## Elastic constant C44, elastic constant C11 and density computed for crystals that contain magnesium

This table holds elastic constant C44, elastic constant C11 and density for 8 crystals that contain magnesium, each obtained from MACE-MPA-0+D3(BJ) calculations run in MACE.

| crystal | structure | C44 (GPa) | C11 (GPa) | density (g/cm³) |
|---|---|---|---|---|
| MgS | rock salt | 60.9 | 168 | 2.8 |
| Mg5Zn3Se8 | R3m | 44.4 | 131 | 5.1 |
| Mg2TeSe | R-3m | 39.9 | 105 | 4.7 |
| Mg2AlAgSe4 | I-42m | 22.4 | 68 | 4.1 |
| MgSn7O8 | I4mm | 18.5 | 98 | 5.7 |
| MgAl2Se2S2 | R-3m | 17.0 | 96 | 3.2 |
| MgCdSeS | R3m | 12.0 | 78 | 4.0 |
| MgZnCd2Se4 | P3m1 | 11.3 | 69 | 4.9 |

A higher elastic constant C44 tends to go with a higher elastic constant C11 in this set. Counterexample: Mg2AlAgSe4, elastic constant C44 22.4 GPa, elastic constant C11 68 GPa, against MgAl2Se2S2, elastic constant C44 17.0 GPa, elastic constant C11 96 GPa. The elastic constant C44 is higher for Mg2AlAgSe4, the elastic constant C11 lower. The elastic constant C11 ranges from 68 GPa for Mg2AlAgSe4 to 168 GPa for MgS.